### Crystals of three elements: band gaps

The table lists the band gaps of 10 crystals of three elements, calculated with r2SCAN+rVV10 in VASP. Geometries come from a prior relaxation with PBE+D3(BJ). Unlike the other columns, the mean atomic mass comes from the formula alone.

```
crystal   structure  band gap (eV)  mean atomic mass (u)
Ga3InS4        P3m1           1.62                  56.5
ReWS4         P-6m2           0.00                  83.0
TiMo3Te8         Pm           0.00                 113.0
TiTeSe         P3m1           0.00                  84.8
SnTeSe         P3m1           0.00                 108.4
Sn2SeS3          Pm           1.24                  68.8
HfVSe4         C2/m           0.00                  90.9
GaAuF4         Cmmm           0.55                  57.1
WMoS4            Cm           0.91                  68.0
TiPb2S6       P-3m1           0.16                  72.7
```

Where the band gap is larger, the mean atomic mass is mostly lower. Against this, Sn2SeS3 has a larger band gap than GaAuF4 (1.24 eV against 0.55 eV) but a higher mean atomic mass (68.8 u against 57.1 u). Of the crystals, 5 contain sulfur. Their mean band gap is 0.79 eV, against 0.11 eV for the rest.